Crystals with the bcc structure compared by lattice parameter a and density

Calculations with PBE0, run in VASP 6.6.1, provide the lattice parameter a and density of the 7 crystals with the bcc structure in the table below.

| crystal | a (Å) | density (g/cm³) |
|---|---|---|
| Pt | 3.13 | 21.1 |
| Au | 3.28 | 18.5 |
| Hf | 3.52 | 13.6 |
| Sb | 3.69 | 8.1 |
| Zr | 3.56 | 6.7 |
| Ti | 3.26 | 4.6 |
| Al | 3.22 | 2.7 |

In this table, the density and the lattice parameter a show no clear relation. The lowest density belongs to Al (2.7 g/cm³), the highest density to Pt (21.1 g/cm³).